## A table of crystals of four elements with their minimum direct gap and effective electron mass

Here are 12 crystals of four elements together with their minimum direct gap and effective electron mass. These values are calculated, not measured: the method is PBE, and the program is CP2K 2026.2. The structures used here were relaxed beforehand with r2SCAN. Unlike the other columns, the mean atomic mass was not calculated with the method above but worked out from the formula.

| crystal | structure | minimum direct gap (eV) | mean atomic mass (u) | electron mass (mₑ) |
|---|---|---|---|---|
| MgGe2TeO6 | Fm-3m | 2.121 | 39.32 | 0.3 |
| BaTi2PbO6 | Amm2 | 2.439 | 53.63 | 0.8 |
| Ca2YNbO6 | Cc | 3.495 | 35.80 | 3.0 |
| Ba2ZrPbO6 | Fm-3m | 2.363 | 66.91 | 0.4 |
| ZrIn2SnO6 | R32 | 1.552 | 53.56 | 0.9 |
| TaNb2BiO10 | Amm2 | 1.630 | 52.55 | 1.0 |
| TaPb2BiO6 | C2/m | 2.212 | 90.03 | 0.4 |
| NaLaZr2O6 | Imm2 | 3.778 | 44.03 | 0.9 |
| K3NaTe2O6 | P-3 | 3.797 | 40.96 | 1.2 |
| YAlGa2N4 | R3m | 1.368 | 38.92 | 0.3 |
| KSn2BiO6 | Fm-3m | 1.078 | 58.15 | 0.3 |
| K4ZnAsP | R3m | 0.995 | 46.81 | 0.3 |

There is a clear tendency here: where the effective electron mass is larger, the minimum direct gap is usually larger too. A departure from this is found for ZrIn2SnO6 and Ba2ZrPbO6. Although the effective electron mass of ZrIn2SnO6 is larger (0.9 mₑ versus 0.4 mₑ), its minimum direct gap is smaller (1.552 eV versus 2.363 eV). Reading down the minimum direct gap column, K3NaTe2O6 has the largest value at 3.797 eV, and K4ZnAsP has the smallest at 0.995 eV.